# Table of band gap, ionisation energy and electron affinity for films that contain cadmium

We calculate the band gap, ionisation energy and electron affinity of 9 films that contain cadmium with LAK, using VASP 6.6.1, and collect the results in the table below. You start from structures that were already relaxed with PBEsol.

```
crystal,crystal structure,film,band gap (eV),ionisation energy (eV),electron affinity (eV)
ZnCdTeSe(11-20),P3m1,4.3 Å,2.831,5.94,3.11
HgCdTe2(11-20),R3m,6.9 Å,1.306,5.15,3.85
Cd2As2O7(110),C2/m,16.4 Å,2.542,7.64,5.10
MgZnCd3Te5(11-20),R3m,6.8 Å,2.108,5.49,3.39
Mg2ZnCdS4(11-20),R-3m,7.4 Å,1.666,5.57,3.91
CdPbTeSe(11-20),P3m1,9.2 Å,1.711,4.95,3.24
Cd5Te2SeS2(11-20),R3m,6.5 Å,1.988,5.77,3.78
Cd2SeS(11-20),P3m1,8.4 Å,2.381,6.34,3.96
CdSnO3(001),C2/m,7.0 Å,1.759,8.01,6.26
```

In general, a larger electron affinity goes with a higher ionisation energy in this table. Compare HgCdTe2(11-20) and ZnCdTeSe(11-20): the electron affinity is 3.85 eV for HgCdTe2(11-20) and 3.11 eV for ZnCdTeSe(11-20), while the ionisation energy is 5.15 eV and 5.94 eV. So HgCdTe2(11-20) has the larger electron affinity but a lower ionisation energy. The ionisation energy ranges from 4.95 eV for CdPbTeSe(11-20) up to 8.01 eV for CdSnO3(001). The mean ionisation energy is 5.46 eV for the 5 crystals that contain tellurium and 6.89 eV for the rest.